## Computed density, volume per atom and minimum direct gap of crystals that contain selenium

The following table gives calculated density, volume per atom and minimum direct gap for 16 crystals that contain selenium. The calculations used PBEsol+U as implemented in Quantum ESPRESSO 7.5.

| crystal | density (g/cm³) | volume per atom (Å³) | minimum direct gap (eV) |
|---|---|---|---|
| FeRuSe4 (P2/m) | 7.58 | 17.25 | 1.08 |
| Zn3HgSe4 (P-4m2) | 6.19 | 23.91 | 0.47 |
| Cd4Se3S (P-43m) | 5.46 | 27.34 | 0.55 |
| Zn3CdSe4 (P-4m2) | 5.45 | 23.77 | 0.98 |
| InCuSe2 (P6_3/mmc) | 5.32 | 26.24 | 0.46 |
| BaTiSe3 (P3m1) | 5.32 | 26.37 | 1.02 |
| Al3AuAs2Se2 (P-4m2) | 5.19 | 23.42 | 0.43 |
| Zn4Se3S (P-43m) | 5.06 | 21.75 | 1.51 |
| AlCdSbSe (R3m) | 4.97 | 28.43 | 0.40 |
| Zn2SeS (P-4m2) | 4.82 | 20.82 | 1.64 |
| MgZn3Se4 (P-4m2) | 4.78 | 23.31 | 1.54 |
| Mg4ZnSe5 (I4/m) | 4.66 | 19.87 | 1.35 |
| ScCuSe2 (I-42d) | 4.63 | 23.86 | 1.72 |
| Al3CuAs2Se2 (P-4m2) | 4.22 | 22.25 | 1.24 |
| Zn2BeSeS2 (P3m1) | 4.19 | 18.67 | 2.02 |
| MgZnSeS (P3m1) | 3.71 | 22.47 | 1.67 |

Zn2BeSeS2 shows the largest minimum direct gap in the table (2.02 eV), while AlCdSbSe shows the smallest minimum direct gap (0.40 eV). As the density increases, the minimum direct gap tends to decrease.

FeRuSe4 has a higher density than AlCdSbSe (7.58 g/cm³ against 4.97 g/cm³), yet its minimum direct gap is larger, at 1.08 eV against 0.40 eV. Averaged over the 3 crystals that contain cadmium, the minimum direct gap is 0.64 eV, compared with 1.24 eV for the remaining entries.